# Films with (010) faces compared by surface energy and mean nearest-neighbour distance

Below are surface energy and mean nearest-neighbour distance of 16 films with (010) faces, calculated with PET-MAD-S 1.6 using UPET.

```
crystal          crystal structure    film  surface energy (J/m²)  mean nearest-neighbour distance (Å)
Zn4CdTeSe4(010)               Imm2   6.2 Å                    0.4                               2.4614
SiGeO4(010)                     Cc   4.4 Å                    0.6                               1.6420
CaZnF4(010)                   Cmmm  14.1 Å                    0.6                               2.0640
Al2SbP(010)                     Cm   8.3 Å                    0.7                               2.4221
Ta2O5(010)                    Cmmm  13.1 Å                    0.8                               1.9270
LaSi(010)                     Pnma  10.0 Å                    1.0                               2.7578
PdSn(010)                     Pnma   6.0 Å                    1.1                               2.6562
ZrAs2(010)                    Pnma   7.3 Å                    1.2                               2.6347
TiSi(010)                     Cmmm   4.1 Å                    1.3                               2.5955
CuIrGe2(010)                  Pnnm   9.8 Å                    1.3                               2.4522
Pd2SiGe(010)                Pmc2_1  12.3 Å                    1.5                               2.4474
TiGa6W(010)                   C2/m   5.7 Å                    1.5                               2.6192
Ta2AsP(010)                   Imm2   3.4 Å                    1.9                               2.4496
WMoSi4(010)                   Cmmm   7.9 Å                    2.1                               2.5296
ZrTiSi2(010)                Pmn2_1   6.8 Å                    2.7                               2.4962
Mg2TaN3(010)                  C2/m   9.2 Å                    3.3                               2.0393
```

I see no consistent link between the mean nearest-neighbour distance and the surface energy in these data. The mean nearest-neighbour distance of Al2SbP(010) and Ta2AsP(010) is nearly the same, 2.4221 Å vs 2.4496 Å, while the surface energy is 0.7 J/m² vs 1.9 J/m². LaSi(010) tops the table in mean nearest-neighbour distance with 2.7578 Å, while SiGeO4(010) sits at the bottom with 1.6420 Å.